Density, degree of spin polarisation near the Fermi level and mean nearest-neighbour distance of crystals that contain silver

For each of 10 crystals that contain silver, the density, degree of spin polarisation near the Fermi level and mean nearest-neighbour distance were calculated with PBE, using VASP, and are entered in the table.

\begin{tabular}{lrrr}
\hline
crystal & density (g/cm³) & degree of spin polarisation (\%) & mean nearest-neighbour distance (Å) \\
\hline
DyAgS2 (R-3m) & 6.482 & 96.02 & 2.771 \\
CoAg3 (Pmm2) & 9.789 & 73.31 & 2.783 \\
Co2AgSn (F-43m) & 9.402 & 72.40 & 2.703 \\
CoAgAu2 (Pmm2) & 14.155 & 68.00 & 2.783 \\
CoCu2Ag (Cmmm) & 9.204 & 66.81 & 2.633 \\
Mn2ZnAg (P4/mmm) & 7.785 & 66.59 & 2.703 \\
CoAg3 (R-3m) & 9.807 & 60.08 & 2.764 \\
CoCu2Ag3 (P4mm) & 9.562 & 58.07 & 2.632 \\
Co2AgRh (P3m1) & 10.068 & 35.03 & 2.524 \\
Ti2Al2Cu3Ag (Pm) & 6.270 & 5.14 & 2.553 \\
\hline
\end{tabular}

Range of degree of spin polarisation near the Fermi level: from 5.14 % for Ti2Al2Cu3Ag up to 96.02 % for DyAgS2. There is a general tendency here for a larger mean nearest-neighbour distance to go with a higher degree of spin polarisation near the Fermi level. The trend fails for CoAg3 (R-3m) and CoCu2Ag. Although the mean nearest-neighbour distance of CoAg3 (R-3m) is larger (2.764 Å, against 2.633 Å), its degree of spin polarisation near the Fermi level is lower, at 60.08 % against 66.81 %. The 3 crystals that contain copper have a mean degree of spin polarisation near the Fermi level of 43.34 %, the others one of 67.35 %.